# Worked example: minimum direct gaps of crystals that contain magnesium

In this exercise we work with 10 crystals that contain magnesium, whose minimum direct gaps were computed at the PBE+D3 level in GPAW. These values were computed on structures relaxed beforehand with PBE+D3(BJ). The mean atomic mass is not a calculated result: it follows directly from the formula.

```
crystal          mean atomic mass (u)  minimum direct gap (eV)
CaMgCl4 (P2/m)                     34                     4.93
MgH2O2 (P-3m1)                     12                     4.58
MgZnCl4 (C2/m)                     39                     4.54
MgZnH4O4 (C2/m)                    16                     3.35
MgZnH4O4 (P2/m)                    16                     3.25
Mg2SnBr6 (C2/m)                    72                     3.12
MgSnO2 (Cm)                        44                     2.41
MgSn5O6 (P4mm)                     59                     1.54
MgSn3O4 (Cm)                       56                     1.35
MgHgS10 (C2/m)                     45                     0.29
```

Mean atomic mass and minimum direct gap tend to move in opposite directions here, a higher mean atomic mass mostly coming with a smaller minimum direct gap. Mg2SnBr6 runs against this trend. Its mean atomic mass is higher than that of MgHgS10 (72 u against 45 u), yet its minimum direct gap is larger (3.12 eV against 0.29 eV). Another exception appears with MgZnCl4 and MgZnH4O4 (P2/m): MgZnCl4 has the higher mean atomic mass (39 u against 16 u), yet its minimum direct gap is larger than that of MgZnH4O4 (P2/m) (4.54 eV against 3.25 eV). Splitting the table helps. For the 4 crystals that contain tin, the mean minimum direct gap is 2.10 eV, and for the remaining ones it is 3.49 eV.